Calculated with PET-MAD-S 1.6 in UPET: transverse speed of sound, maximum zone-centre phonon frequency without LO shift and formation energy for 12 crystals that contain carbon.

```json
[
  {"crystal": "Hf3Nb3CN5 (P2/m)", "transverse speed of sound (km/s)": 3.20, "max. phonon at Γ, no LO shift (cm⁻¹)": 645.7, "formation energy (eV/atom)": -1.45},
  {"crystal": "Zr2MoCN2 (P3m1)", "transverse speed of sound (km/s)": 4.01, "max. phonon at Γ, no LO shift (cm⁻¹)": 640.6, "formation energy (eV/atom)": -1.24},
  {"crystal": "Hf2TaC3 (P-3m1)", "transverse speed of sound (km/s)": 3.50, "max. phonon at Γ, no LO shift (cm⁻¹)": 630.0, "formation energy (eV/atom)": -1.02},
  {"crystal": "Hf3Nb2C5 (I4/mmm)", "transverse speed of sound (km/s)": 4.04, "max. phonon at Γ, no LO shift (cm⁻¹)": 630.6, "formation energy (eV/atom)": -0.96},
  {"crystal": "Ti2VC3 (I4/mmm)", "transverse speed of sound (km/s)": 5.78, "max. phonon at Γ, no LO shift (cm⁻¹)": 674.1, "formation energy (eV/atom)": -0.89},
  {"crystal": "NbVCN (P3m1)", "transverse speed of sound (km/s)": 4.90, "max. phonon at Γ, no LO shift (cm⁻¹)": 711.1, "formation energy (eV/atom)": -0.89},
  {"crystal": "HfTa3C4 (Pmmm)", "transverse speed of sound (km/s)": 3.20, "max. phonon at Γ, no LO shift (cm⁻¹)": 638.5, "formation energy (eV/atom)": -0.84},
  {"crystal": "Ti3Ta3Al2C4 (P-3m1)", "transverse speed of sound (km/s)": 3.84, "max. phonon at Γ, no LO shift (cm⁻¹)": 685.6, "formation energy (eV/atom)": -0.83},
  {"crystal": "ZrTa4W3C8 (R3m)", "transverse speed of sound (km/s)": 3.26, "max. phonon at Γ, no LO shift (cm⁻¹)": 670.9, "formation energy (eV/atom)": -0.41},
  {"crystal": "TiSi4C5 (Imm2)", "transverse speed of sound (km/s)": 6.21, "max. phonon at Γ, no LO shift (cm⁻¹)": 881.5, "formation energy (eV/atom)": -0.28},
  {"crystal": "TiVC2 (P-4m2)", "transverse speed of sound (km/s)": 4.34, "max. phonon at Γ, no LO shift (cm⁻¹)": 703.4, "formation energy (eV/atom)": -0.24},
  {"crystal": "WSiC2 (Pm)", "transverse speed of sound (km/s)": 3.27, "max. phonon at Γ, no LO shift (cm⁻¹)": 902.7, "formation energy (eV/atom)": 0.24}
]
```

Maximum zone-centre phonon frequency without LO shift is highest for WSiC2 (902.7 cm⁻¹) and lowest for Hf2TaC3 (630.0 cm⁻¹). Maximum zone-centre phonon frequency without LO shift tends to be higher where formation energy is higher. ZrTa4W3C8 and NbVCN go against this: ZrTa4W3C8 has the higher formation energy (-0.41 eV/atom against -0.89 eV/atom) but the lower maximum zone-centre phonon frequency without LO shift (670.9 cm⁻¹ against 711.1 cm⁻¹). Hf3Nb2C5 is another exception: its formation energy is higher than that of Hf3Nb3CN5 (-0.96 eV/atom against -1.45 eV/atom), yet its maximum zone-centre phonon frequency without LO shift is lower (630.6 cm⁻¹ against 645.7 cm⁻¹). For the 4 crystals that contain hafnium, mean maximum zone-centre phonon frequency without LO shift is 636.2 cm⁻¹. For all others it is 733.7 cm⁻¹.

Some of these crystals exist only on paper, and calculations of this kind do not show which ones can be made.